For 14 crystals that contain phosphorus, we calculated band gap, effective hole mass and effective electron mass with PBEsol in SIESTA 5.4.2. The results are in the table. The relaxed structures come from PBE.

```
crystal      structure  band gap (eV)  hole mass (mₑ)  electron mass (mₑ)
Ti2AlPt2P          R3m            0.7           0.919               0.549
Al3InP4             Cm            1.6           0.376               0.392
Mg2SiSnP4           C2            1.6           0.328               0.357
Al3BP4              Cm            0.8           0.399               0.320
Al2Ga3P5         I-4m2            1.4           0.249               0.314
AlGa2InP4           Cm            1.2           0.258               0.218
Ga2AsP            P3m1            0.7           0.137               0.156
Ga3InP4             Cm            0.9           0.200               0.109
AlGaSbP     I2_12_12_1            0.4           0.143               0.091
GaInP2              Cm            0.7           0.175               0.076
AlGa5As3P3          Pm            1.0           0.159               0.075
Ga3In2P5         I-4m2            1.0           0.163               0.073
AlIn5As3P3          Cm            0.3           0.067               0.027
Ga5As4P          I-4m2            0.4           0.066               0.025
```

In most cases, the crystal with the larger effective hole mass also has the larger effective electron mass. Not all crystals follow this. GaInP2 has a larger effective hole mass than Ga2AsP, 0.175 mₑ against 0.137 mₑ. Its effective electron mass, 0.076 mₑ, is still smaller than the 0.156 mₑ of Ga2AsP.

The band gaps here come from PBEsol. They are usually smaller than measured values.